Longitudinal speed of sound and volume per atom for a set of crystals of space group R-3m that contain copper

For 9 crystals of space group R-3m that contain copper, the longitudinal speed of sound and volume per atom given here were calculated with r2SCAN, using the unnamed code.

```
crystal,longitudinal speed of sound (km/s),volume per atom (Å³)
AlGaCu2O4,7.02,10.39
CuScO2,6.86,12.71
GaCuO2,6.47,10.89
Ti3Co4Cu,5.90,12.16
AlCu,5.80,13.32
InCuO2,5.50,13.67
CuBiO2,4.31,17.20
Cu4GeTe5,3.91,21.41
Cu3AgO2,3.87,14.11
```

Of all entries, Cu3AgO2 has the lowest longitudinal speed of sound at 3.87 km/s, and AlGaCu2O4 the highest at 7.02 km/s. Where the longitudinal speed of sound is higher, the volume per atom is mostly smaller. Not every pair follows the pattern. For CuScO2 and GaCuO2, the longitudinal speeds of sound are 6.86 km/s and 6.47 km/s, so CuScO2 has the higher longitudinal speed of sound, yet the volumes per atom are 12.71 Å³ and 10.89 Å³, and the volume per atom of CuScO2 is the larger one. Cu4GeTe5 and Cu3AgO2 have nearly the same longitudinal speed of sound, 3.91 km/s and 3.87 km/s, but clearly different volumes per atom, 21.41 Å³ and 14.11 Å³.